We calculated the maximum shift of a host atom, defect formation energy and outward shift of the neighbours of 17 point defects in crystals that contain silicon with MACE-MPA-0 in MACE 0.3.16 and give the results in the table.

```
crystal     crystal structure                                                               defect  max. shift of a host atom (Å)  defect formation energy (eV)  mean outward shift of neighbours (Å)
Si2GeSn                 P-6m2                                         Sn vacancy, cell of 31 atoms                           0.53                          1.38                                -0.420
Si                       Cmcm                           Si vacancy (site 3 of 3), cell of 59 atoms                           0.36                          2.41                                -0.215
CoNiSi4                P4/mmm  Co vacancy, −2% biaxial strain in the (001) plane, cell of 23 atoms                           0.07                          2.80                                -0.066
Pt2SiGe                  P4mm                                  Si-on-Ge antisite, cell of 32 atoms                           0.07                         -0.56                                -0.063
Si2GeN4                    Pm                            N vacancy (site 2 of 8), cell of 27 atoms                           0.33                          3.49                                -0.062
Al4SiGeS10             Pmn2_1                            S vacancy (site 4 of 8), cell of 31 atoms                           0.93                          0.85                                -0.054
Co3IrSi4                   R3                                  Si-on-Ir antisite, cell of 32 atoms                           0.24                          3.32                                -0.039
Si5Ge2                   Imm2                    Si-on-Ge antisite (site 3 of 4), cell of 28 atoms                           0.03                         -0.03                                -0.032
LiYAlSi2                 Imm2                                  Li-on-Al antisite, cell of 35 atoms                           0.06                          0.16                                -0.017
TaWSi4                   Cmmm                                          W vacancy, cell of 35 atoms                           0.03                          3.19                                -0.013
Hf2Si                  I4/mcm                                         Hf vacancy, cell of 23 atoms                           0.11                          2.54                                -0.003
Zr3Si3N8                   R3                           N vacancy (next to 3 Si), cell of 27 atoms                           0.17                          3.28                                 0.035
Si3Ge3Sn2                  Pm          Ge-on-Si antisite (next to 1 Ge and 3 Sn), cell of 32 atoms                           0.06                         -0.15                                 0.047
SrCaSi                   Pnma                                         Si vacancy, cell of 23 atoms                           0.17                          2.22                                 0.057
SiGeSn2O8                Cmm2                           Sn vacancy (site 1 of 2), cell of 23 atoms                           0.10                         10.41                                 0.066
Ge2SiN4                   R3m                           Si vacancy (4-fold site), cell of 27 atoms                           0.17                          8.21                                 0.152
ZrHfSi2O8               I-4m2                    Zr-on-Si antisite (site 1 of 2), cell of 36 atoms                           0.46                          1.96                                 0.221
```

No crystal here has an outward shift of the neighbours above that of the Zr-on-Si antisite in ZrHfSi2O8, which is 0.221 Å, and none has one below that of the Sn vacancy in Si2GeSn, which is -0.420 Å. Sorted by defect formation energy, the crystals show no clear pattern in their outward shifts of the neighbours.

All defects here are neutral. Their energies refer to atoms exchanged with the pure elements.